# Calculated mean nearest-neighbour distance and minimum direct gap of films with (110) faces

We ran PBEsol calculations in VASP 6.6.1 for 12 films with (110) faces and report their mean nearest-neighbour distance and minimum direct gap in the following table.

```
crystal           crystal structure                     film  mean nearest-neighbour distance (Å)  minimum direct gap (eV)
HfSiO4(110)                I4_1/amd                    9.3 Å                                1.718                    4.465
CaV2O6(110)                    C2/m                   13.7 Å                                1.760                    2.557
Ta2O5(110)                     Cmmm                    7.3 Å                                1.888                    3.444
Y2Al3Ga5N10(110)                  –   10 Å, Y at the surface                                2.043                    0.465
ZnSnSbAs(110)                     –   9 Å, As at the surface                                2.562                    0.612
ZnCdTe2(110)                      –   9 Å, Te at the surface                                2.642                    1.609
Na2Li3I5(110)                     –  10 Å, Na at the surface                                2.939                    3.209
TlBr(110)                 rock salt                   13.9 Å                                3.132                    2.356
BaSrTe2(110)                      –  10 Å, Sr at the surface                                3.276                    1.833
BaTe(110)                 rock salt                   19.7 Å                                3.420                    1.222
CsCl(110)                 CsCl type                   17.3 Å                                3.493                    4.512
CsI(110)                  rock salt                    5.4 Å                                3.647                    3.881
```

Of all entries, CsCl(110) has the largest minimum direct gap (4.512 eV), while Y2Al3Ga5N10(110) has the smallest (0.465 eV). We see no clear connection between the minimum direct gap and the mean nearest-neighbour distance among these crystals.